### Table of maximum zone-centre phonon frequency without LO shift, effective hole mass, minimum optical phonon frequency and effective electron mass for crystals of space group I4/mmm

The maximum zone-centre phonon frequency without LO shift, effective hole mass, minimum optical phonon frequency and effective electron mass in this table come from PBEsol calculations in VASP and cover 7 crystals of space group I4/mmm.

```
crystal,"max. phonon at Γ, no LO shift (cm⁻¹)",hole mass (mₑ),min. optical phonon at Γ (cm⁻¹),electron mass (mₑ)
Rb2CaH4,1177,1.36,58.67,0.752
Ca2HfO4,671,1.36,-126.96,0.502
Li3AsO4,749,1.32,-209.81,0.989
NaBrF,344,1.14,54.77,0.650
Ag5BrCl4,194,0.49,12.39,0.237
Th2TeN2,543,0.33,67.57,0.463
CsAuI3,190,0.15,25.52,0.152
```

Of all entries, Li3AsO4 has the largest effective electron mass, at 0.989 mₑ, and CsAuI3 has the smallest, at 0.152 mₑ. I see a general tendency for a higher maximum zone-centre phonon frequency without LO shift to go with a larger effective electron mass. Rb2CaH4 does not fit the trend. Compared with Li3AsO4, its maximum zone-centre phonon frequency without LO shift is higher (1177 cm⁻¹ against 749 cm⁻¹), while its effective electron mass is smaller (0.752 mₑ against 0.989 mₑ). In the phonon table, a negative frequency stands for an imaginary one. Where one appears, the structure is not stable in this form.